Table of change in volume per atom and distance to the site's neighbours for iron-doped crystals

Listed below are 11 iron-doped crystals. Their change in volume per atom and distance to the site's neighbours were calculated in LAMMPS 22 Jul 2025 with EAM.

```
crystal  crystal structure                      defect  change in volume (%)  mean distance to neighbours (Å)
AuPt3           Cu3Au type  Fe-doped, cell of 32 atoms                -1.306                             2.73
Ti                     hcp  Fe-doped, cell of 36 atoms                -1.246                             2.88
Ag                     fcc  Fe-doped, cell of 27 atoms                -1.016                             2.85
TiPt3           Cu3Au type  Fe-doped, cell of 32 atoms                -0.998                             2.75
AlCu                  R-3m  Fe-doped, cell of 32 atoms                -0.925                             2.68
Mo                     bcc  Fe-doped, cell of 32 atoms                -0.666                             2.69
W                      bcc  Fe-doped, cell of 32 atoms                -0.654                             2.70
Cu3Pt           Cu3Au type  Fe-doped, cell of 32 atoms                -0.466                             2.53
Al2Pt         antifluorite  Fe-doped, cell of 48 atoms                -0.198                             2.49
Ta2Ni               I4/mcm  Fe-doped, cell of 24 atoms                 0.167                             2.59
Zr2Ni               I4/mcm  Fe-doped, cell of 24 atoms                 0.194                             2.71
```

Distance to the site's neighbours ranges from 2.49 Å for Fe-doped Al2Pt to 2.88 Å for Fe-doped Ti. On the whole, the larger the distance to the site's neighbours, the smaller the change in volume per atom.

An exception is Fe-doped Zr2Ni: its distance to the site's neighbours is larger than that of Fe-doped AlCu (2.71 Å against 2.68 Å), yet its change in volume per atom is larger (0.194 % against -0.925 %). Crystals that contain platinum (4 of them) average 2.62 Å in distance to the site's neighbours, against 2.73 Å for the others.